## Computed degree of spin polarisation near the Fermi level and net spin moment per atom for a set of crystals that contain thulium

The following table holds the degree of spin polarisation near the Fermi level and net spin moment per atom of 6 crystals that contain thulium. The values come from calculations in FLEUR with PBEsol.

```
crystal    structure  degree of spin polarisation (%)  net moment per atom (μB)
TmP        rock salt                            92.24                     0.805
TmAs       rock salt                            92.10                     0.793
TmSb       rock salt                            91.53                     0.770
TmZn       CsCl type                            85.17                     0.628
TmAl2    cubic Laves                            86.35                     0.432
TmAl3     Cu3Au type                            88.00                     0.314
```

The degree of spin polarisation near the Fermi level and the net spin moment per atom tend to rise together: where the degree of spin polarisation near the Fermi level is higher, the net spin moment per atom is mostly larger as well. The tendency does not hold for TmAl3 compared with TmZn. Although the degree of spin polarisation near the Fermi level of TmAl3 is higher, at 88.00 % against 85.17 %, its net spin moment per atom of 0.314 μB is smaller than the 0.628 μB of TmZn. TmP shows the highest degree of spin polarisation near the Fermi level in the table, 92.24 %. The lowest degree of spin polarisation near the Fermi level, 85.17 %, belongs to TmZn. In the series TmP 92.24 %, TmAs 92.10 %, TmSb 91.53 %, one element moves down a group of the periodic table, and the degree of spin polarisation near the Fermi level falls at every step. The mean degree of spin polarisation near the Fermi level is 91.96 % among the 3 crystals that have the rock-salt structure and 86.51 % among the others.